### Point defects in crystals that contain lanthanum compared by maximum gap near the Fermi level and change in volume per atom

The values below are calculated with PBEsol in VASP and cover the maximum gap near the Fermi level and change in volume per atom of 15 point defects in crystals that contain lanthanum.

```
crystal    crystal structure                                           defect  max. gap near the Fermi level (eV)  change in volume (%)
LaAuO2                  R-3m                                           25% Ni                                 0.6                 -1.74
KLaTi2O6                Pmm2                       Ba-doped, cell of 40 atoms                                 2.0                  1.09
LaAlO3                  Imma                                         12.5% Ca                                 3.9                 -0.58
LaTaO4                Cmc2_1                        F-doped, cell of 24 atoms                                 3.3                  0.35
CsLaAsCl                 R3m                       Se-doped, cell of 28 atoms                                 1.5                  0.20
LaYTa2O8                  P2                       Nb-doped, cell of 24 atoms                                 3.6                 -0.19
LaTaN2O                 Fmmm                       Se-doped, cell of 30 atoms                                 0.4                  4.32
LaTiNO2           I2_12_12_1                       Zr-doped, cell of 30 atoms                                 1.6                 -1.32
LaYNb2O8                  C2                                          6.25% H                                 3.1                 -0.39
La2Br3Cl3                 Pm                                         8.33% Se                                 2.5                  0.89
La2O3                  P-3m1  16.7% F, −1% biaxial strain in the (0001) plane                                 3.7                  1.23
NaLaTi2O6              I-42m                                           25% Nb                                 2.3                  2.36
La3YO6                    Cm                                          8.33% N                                 3.1                  0.71
LaCuTeO               P4/nmm                       As-doped, cell of 32 atoms                                 1.0                 -1.34
LaH2F                 P6/mmm                                          4.17% O                                 2.4                  0.65
```

We find no clear connection between the maximum gap near the Fermi level and the change in volume per atom of these crystals. With 4.32 %, Se-doped LaTaN2O tops the table in change in volume per atom, and LaAuO2 with 25% Ni comes last with -1.74 %. Crystals that contain tantalum, 3 in number, reach a mean change in volume per atom of 1.49 %, while the others reach 0.15 %.